The band gaps in this table come from r2SCAN calculations in the unnamed code and cover 10 crystals that contain titanium. The crystal structures were relaxed with PBEsol before these calculations. The mean atomic mass is not a calculated result. It follows from the formula.

```json
[
  {"crystal": "Ti2VCN2", "structure": "I4mm", "band gap (eV)": 0.0, "mean atomic mass (u)": 31.1},
  {"crystal": "Ti5Ge3", "structure": "P6_3/mcm", "band gap (eV)": 0.0, "mean atomic mass (u)": 57.2},
  {"crystal": "TiTa3O8", "structure": "P2/m", "band gap (eV)": 0.0, "mean atomic mass (u)": 59.9},
  {"crystal": "SrTiO3", "structure": "I4/mcm", "band gap (eV)": 2.4, "mean atomic mass (u)": 36.7},
  {"crystal": "TiSnPb2O6", "structure": "R3m", "band gap (eV)": 3.0, "mean atomic mass (u)": 67.7},
  {"crystal": "TiCd2SiO6", "structure": "Fm-3m", "band gap (eV)": 1.2, "mean atomic mass (u)": 39.7},
  {"crystal": "Ca2TiVO6", "structure": "P4/mmm", "band gap (eV)": 0.0, "mean atomic mass (u)": 27.5},
  {"crystal": "Hf4Ti2SiGeO16", "structure": "P-4m2", "band gap (eV)": 4.4, "mean atomic mass (u)": 48.6},
  {"crystal": "Hf2Ti4TaNbO16", "structure": "Imm2", "band gap (eV)": 0.0, "mean atomic mass (u)": 44.9},
  {"crystal": "SrSc2TiO6", "structure": "Pmc2_1", "band gap (eV)": 2.6, "mean atomic mass (u)": 32.1}
]
```

Knowing the mean atomic mass of a crystal here tells you little about its band gap.